For 9 crystals that contain sulfur we calculated the band gaps with PBEsol, using FLEUR MaX-R8.1, and the results are collected in the table below. We took structures that had already been relaxed with r2SCAN+D3(BJ). The mean atomic mass listed in the table is taken from the formula rather than from the calculations.

```
crystal           band gap (eV)  mean atomic mass (u)
TiSnSe3S (P3m1)            0.00                 72.59
GaS (P-6m2)                1.54                 50.89
TiPtS4 (P2/m)              0.40                 61.86
InS (P6_3/mmc)             0.75                 73.44
ZrSnS4 (P-3m1)             0.91                 56.36
BiSBr (Pnma)               1.87                106.98
ZrHfS4 (P-3m1)             0.80                 66.33
NbWSe2S2 (P-6m2)           0.00                 83.13
Nb2WMoS8 (P3m1)            0.00                 60.17
```

No consistent trend links the band gap to the mean atomic mass in these data.